# Mean nearest-neighbour distance, shear modulus and minimum optical phonon frequency of crystals that contain germanium

So what we're looking at is mean nearest-neighbour distance, shear modulus and minimum optical phonon frequency for 6 crystals that contain germanium, all calculated with PBE in CP2K 2026.2.

| crystal | structure | mean nearest-neighbour distance (Å) | shear modulus (GPa) | min. optical phonon at Γ (cm⁻¹) |
|---|---|---|---|---|
| SiGePb2 | R3m | 2.7332 | 22.6 | 33.10 |
| SiGe2 | C2/m | 2.4095 | 51.3 | 85.98 |
| SiGe | Pmna | 2.4021 | 56.3 | 72.39 |
| Pd2SiGe | P2_1/m | 2.4832 | 49.6 | 90.16 |
| Ge2PbSe3 | P-3m1 | 2.8958 | 38.0 | -74.18 |
| ReGe2 | I4/mmm | 2.7096 | 86.0 | 142.21 |

For shear modulus, the two ends are ReGe2 at 86.0 GPa and SiGePb2 at 22.6 GPa. So minimum optical phonon frequency and shear modulus tend to rise together, and a higher minimum optical phonon frequency generally means a higher shear modulus. Not every crystal fits, though. Pd2SiGe has a minimum optical phonon frequency of 90.16 cm⁻¹ against 72.39 cm⁻¹ for SiGe, but its shear modulus, at 49.6 GPa, is lower than the 56.3 GPa of SiGe. So how do we read the negative entries? They are imaginary frequencies written with a minus sign, and any imaginary frequency means the structure is unstable in this form.